## Results for crystals that contain nickel: formation energy, mean nearest-neighbour distance and net spin moment per atom

This memo collects calculated formation energy, mean nearest-neighbour distance and net spin moment per atom for 11 crystals that contain nickel. The calculations were run with r2SCAN in the unnamed code.

| crystal | structure | formation energy (eV/atom) | mean nearest-neighbour distance (Å) | net moment per atom (μB) |
|---|---|---|---|---|
| Fe7Ni | Fm-3m | 0.073 | 2.563 | 2.55 |
| Ni2Rh7 | P-31m | 0.042 | 2.622 | 0.48 |
| Co2Ni4Pt3 | C2/m | -0.112 | 2.521 | 0.92 |
| FeNiPd2 | P4/mmm | -0.118 | 2.637 | 1.21 |
| Mn2Ni3Ir3 | P4mm | -0.195 | 2.551 | 0.96 |
| Fe2Ni4Pt3 | C2/m | -0.196 | 2.558 | 1.17 |
| Mn2NiPd | P4/mmm | -0.339 | 2.589 | 0.00 |
| HfCoNiSi2 | I-4m2 | -0.734 | 2.366 | 0.24 |
| Ni2GeO4F2 | Pnma | -1.564 | 1.792 | 0.22 |
| La2NiSe4 | I4/mmm | -1.678 | 2.634 | 0.00 |
| Lu2NiO4 | I4/mmm | -2.800 | 1.998 | 0.00 |

Averaged over the 3 crystals that contain iron, the net spin moment per atom is 1.64 μB, compared with 0.35 μB for the rest. In most cases, a higher formation energy goes together with a larger net spin moment per atom. Compare Ni2Rh7 and Fe2Ni4Pt3: the formation energy is higher for Ni2Rh7 (0.042 eV/atom as opposed to -0.196 eV/atom), yet the net spin moment per atom of Ni2Rh7 is smaller, at 0.48 μB against 1.17 μB.